The table below lists the Debye temperature, density, Young's modulus and bulk modulus of 21 crystals that contain gallium, all calculated with MACE-MPA-0 in MACE.

| crystal | structure | elastic Debye temperature (K) | density (g/cm³) | Young's modulus (GPa) | bulk modulus (GPa) |
|---|---|---|---|---|---|
| YAl2Ga5O12 | R3 | 587.08 | 5.553 | 213 | 190 |
| Y2ScGaN4 | R3m | 537.65 | 5.725 | 211 | 173 |
| Ga4InN5 | I-4 | 532.89 | 6.204 | 217 | 147 |
| VGaC2 | P6_3mc | 512.06 | 4.974 | 164 | 168 |
| Sc3GaO | Pm-3m | 494.56 | 4.374 | 160 | 105 |
| ZnGa4CdO8 | F-43m | 466.29 | 6.107 | 160 | 158 |
| GaRu2P | P2_1 | 398.01 | 9.142 | 196 | 166 |
| GaRh5P | P4/mmm | 386.65 | 10.256 | 216 | 221 |
| Al2Ga4SbPN4 | Cm | 330.42 | 4.578 | 76 | 62 |
| AlGa7As7P | Cm | 312.49 | 4.764 | 89 | 72 |
| AlGa4As5 | R3m | 307.22 | 4.793 | 87 | 69 |
| GaIn5As2N4 | Cm | 284.58 | 6.262 | 86 | 91 |
| GaIn2AsP2 | Cm | 279.35 | 4.715 | 75 | 64 |
| ScTaGa2Ag2 | Pmc2_1 | 267.06 | 9.049 | 106 | 118 |
| GaAlSb2 | Ima2 | 249.64 | 4.731 | 66 | 52 |
| GaInCdS4 | P222 | 241.16 | 3.984 | 47 | 36 |
| GaCuTeSe | P4/mmm | 241.00 | 6.672 | 69 | 56 |
| GaIn3As4 | P3m1 | 231.77 | 5.223 | 62 | 53 |
| GaIn3SbAs3 | Amm2 | 209.37 | 5.275 | 53 | 47 |
| AlGaIn2Se6 | P-6m2 | 184.28 | 5.262 | 38 | 58 |
| GaBiSbAs | R3m | 149.69 | 7.667 | 36 | 39 |

The Debye temperature and the Young's modulus broadly go together: where the Debye temperature is higher, the Young's modulus is usually higher as well. The tendency breaks down for VGaC2 and GaRh5P: VGaC2 has the higher Debye temperature of the two (512.06 K against 386.65 K), yet its Young's modulus (164 GPa) is lower than that of GaRh5P (216 GPa). Of the crystals in the table, YAl2Ga5O12 has the highest Debye temperature, at 587.08 K, and GaBiSbAs the lowest, at 149.69 K. Averaged over the 3 crystals that contain oxygen, the Debye temperature is 515.98 K, compared with 314.18 K for the remaining ones.